**Cadmium-doped crystals that contain selenium: change in volume per atom and distance to the site's neighbours**

For 6 cadmium-doped crystals that contain selenium, change in volume per atom and distance to the site's neighbours were computed. The method was PET-OMAD-S, and the program was UPET. The table shows the results.

| crystal | crystal structure | defect | change in volume (%) | mean distance to neighbours (Å) |
|---|---|---|---|---|
| Ag3AsSe4 | I-42m | Cd-doped, cell of 32 atoms | 0.95 | 2.64 |
| Zn2TeSe | P-4m2 | Cd-doped, cell of 32 atoms | 1.35 | 2.69 |
| Zn2SeS | P-4m2 | Cd-doped, cell of 32 atoms | 1.59 | 2.50 |
| Ag2SnTe2Se | Cm | Cd-doped, cell of 36 atoms | 0.90 | 2.79 |
| Zn3SeS2 | Imm2 | Cd-doped, cell of 30 atoms | 1.62 | 2.54 |
| TlBiSeS | R3m | Cd-doped, cell of 28 atoms | -2.22 | 2.89 |

Sorted by distance to the site's neighbours, the crystals show a mostly falling change in volume per atom. A crystal with a larger distance to the site's neighbours usually has a smaller change in volume per atom. Cd-doped Zn2TeSe and Cd-doped Ag3AsSe4 break the trend. The distance to the site's neighbours is larger for Cd-doped Zn2TeSe (2.69 Å) than for Cd-doped Ag3AsSe4 (2.64 Å). The change in volume per atom is larger for Cd-doped Zn2TeSe (1.35 %) than for Cd-doped Ag3AsSe4 (0.95 %). The mean distance to the site's neighbours is 2.58 Å for the 3 crystals that contain zinc. It is 2.77 Å for the rest.